Listed here are 18 films with (111) faces with their surface energy and work function, all calculated at the PBE level using VASP.

```json
[
  {"crystal": "Sr3Ca(111)", "crystal structure": "Cu3Au type", "film": "3.4 Å", "surface energy (J/m²)": 0.4, "work function (eV)": 2.6},
  {"crystal": "MgCd3(111)", "crystal structure": "Cu3Au type", "film": "5.1 Å", "surface energy (J/m²)": 0.4, "work function (eV)": 4.0},
  {"crystal": "GdTl3(111)", "crystal structure": "Cu3Au type", "film": "5.5 Å", "surface energy (J/m²)": 0.5, "work function (eV)": 3.4},
  {"crystal": "Al3Ni(111)", "crystal structure": "Cu3Au type", "film": "8.9 Å", "surface energy (J/m²)": 0.7, "work function (eV)": 4.1},
  {"crystal": "LiZn(111)", "crystal structure": "Fd-3m", "film": "7.1 Å", "surface energy (J/m²)": 0.7, "work function (eV)": 2.9},
  {"crystal": "Al3Cu(111)", "crystal structure": "Cu3Au type", "film": "4.5 Å", "surface energy (J/m²)": 0.8, "work function (eV)": 4.2},
  {"crystal": "LaPd3(111)", "crystal structure": "Cu3Au type", "film": "4.9 Å", "surface energy (J/m²)": 1.0, "work function (eV)": 3.4},
  {"crystal": "NiSi2(111)", "crystal structure": "fluorite", "film": "18.9 Å", "surface energy (J/m²)": 1.0, "work function (eV)": 4.6},
  {"crystal": "MnZn3(111)", "crystal structure": "Cu3Au type", "film": "8.8 Å", "surface energy (J/m²)": 1.0, "work function (eV)": 4.4},
  {"crystal": "AlCu3(111)", "crystal structure": "Cu3Au type", "film": "8.5 Å", "surface energy (J/m²)": 1.2, "work function (eV)": 4.7},
  {"crystal": "Cu3Pd(111)", "crystal structure": "Cu3Au type", "film": "8.6 Å", "surface energy (J/m²)": 1.3, "work function (eV)": 4.8},
  {"crystal": "Fe3Si(111)", "crystal structure": "Cu3Au type", "film": "6.2 Å", "surface energy (J/m²)": 1.9, "work function (eV)": 4.8},
  {"crystal": "Ni(111)", "crystal structure": "fcc", "film": "10.2 Å", "surface energy (J/m²)": 1.9, "work function (eV)": 5.0},
  {"crystal": "Rh(111)", "crystal structure": "fcc", "film": "19.7 Å", "surface energy (J/m²)": 2.0, "work function (eV)": 5.1},
  {"crystal": "HfRh3(111)", "crystal structure": "Cu3Au type", "film": "9.1 Å", "surface energy (J/m²)": 2.1, "work function (eV)": 4.6},
  {"crystal": "Ir(111)", "crystal structure": "fcc", "film": "6.7 Å", "surface energy (J/m²)": 2.3, "work function (eV)": 5.3},
  {"crystal": "ZrIr3(111)", "crystal structure": "Cu3Au type", "film": "11.5 Å", "surface energy (J/m²)": 2.4, "work function (eV)": 4.7},
  {"crystal": "Fe(111)", "crystal structure": "bcc", "film": "4.9 Å", "surface energy (J/m²)": 2.7, "work function (eV)": 3.9}
]
```

Of these crystals, Ir(111) has the largest work function, at 5.3 eV, whilst Sr3Ca(111) has the smallest work function, at 2.6 eV. In most cases a crystal with a higher surface energy also has a larger work function. One exception is Fe(111), whose surface energy of 2.7 J/m² is higher than the 1.2 J/m² of AlCu3(111), whilst its work function, 3.9 eV, is smaller than 4.7 eV. The tendency also fails for HfRh3(111) and Cu3Pd(111), where HfRh3(111) has the higher surface energy, at 2.1 J/m² against 1.3 J/m², while its work function of 4.6 eV is smaller than the 4.8 eV of Cu3Pd(111).